Crystals that contain germanium: densities of states near the Fermi level

We calculate the densities of states near the Fermi level of 9 crystals that contain germanium with LDA, running FLEUR MaX-R8.1, and collect the results in this table. The calculations start from structures already relaxed with PBEsol. The mean atomic mass does not come from the calculations. It follows directly from the formula.

| crystal | DOS within 0.2 eV of the Fermi level (states/eV per atom) | mean atomic mass (u) |
|---|---|---|
| Cd3Pt3Ge2 (Pmm2) | 0.35 | 133 |
| Sc2CdAuGe2 (Pmm2) | 0.51 | 91 |
| PtGe (Pnma) | 0.25 | 134 |
| Ti3V3GaGe (R3) | 1.68 | 55 |
| MoSiGe (I4mm) | 0.13 | 66 |
| VPtSiGe (Pm) | 0.64 | 87 |
| Ge3C (P-4m2) | 0.11 | 57 |
| CrGe (zinc blende) | 0.52 | 62 |
| TiNiGe2 (Pmn2_1) | 0.42 | 63 |

In these data, the mean atomic mass does not follow the density of states near the Fermi level in any clear way.